The table below gives the formation energy, Debye temperature and longitudinal speed of sound of 18 crystals of three elements, as calculated with PBE in the unnamed code.

| crystal | structure | formation energy (eV/atom) | elastic Debye temperature (K) | longitudinal speed of sound (km/s) |
|---|---|---|---|---|
| Li2TiF6 | P4_2/mnm | -3.251 | 454 | 5.38 |
| HfSiO4 | F-43m | -3.027 | 309 | 6.52 |
| BaNb2O6 | P-31m | -2.870 | 345 | 5.18 |
| TiWO4 | Cmmm | -2.402 | 575 | 7.17 |
| TiZnO3 | Pna2_1 | -2.308 | 494 | 5.12 |
| NbSbO4 | Pnna | -2.112 | 278 | 4.32 |
| WMo2O9 | Cmmm | -1.943 | 630 | 8.07 |
| GaInO3 | P6_3/mmc | -1.688 | 490 | 6.42 |
| MgCo2O4 | Pmmn | -1.467 | 460 | 6.54 |
| TaNbN2 | P-6m2 | -1.079 | 627 | 7.17 |
| ZnSiN2 | P2_1/c | -0.665 | 652 | 7.96 |
| Pb7SeS6 | C2/m | -0.557 | 219 | 3.51 |
| Ga3As2P | I-4m2 | -0.369 | 354 | 5.12 |
| CuPtSn2 | P-3m1 | -0.315 | 219 | 3.68 |
| CdSn3Te4 | Pm-3m | -0.287 | 200 | 3.38 |
| TiWSi2 | P-6m2 | -0.278 | 431 | 5.91 |
| AgAuPd2 | C2/m | -0.074 | 247 | 3.94 |
| WMo2Sn6 | C222 | 0.301 | 322 | 4.66 |

Taken as a whole, the table shows a higher Debye temperature for crystals whose longitudinal speed of sound is higher. The tendency does not hold for HfSiO4 and TiZnO3. With a longitudinal speed of sound of 6.52 km/s, HfSiO4 lies above TiZnO3 at 5.12 km/s, yet the Debye temperature of HfSiO4 is lower, with 309 K against 494 K. Taking separately the 3 crystals that contain tin, one obtains a mean longitudinal speed of sound of 3.91 km/s. The remaining crystals give 5.89 km/s.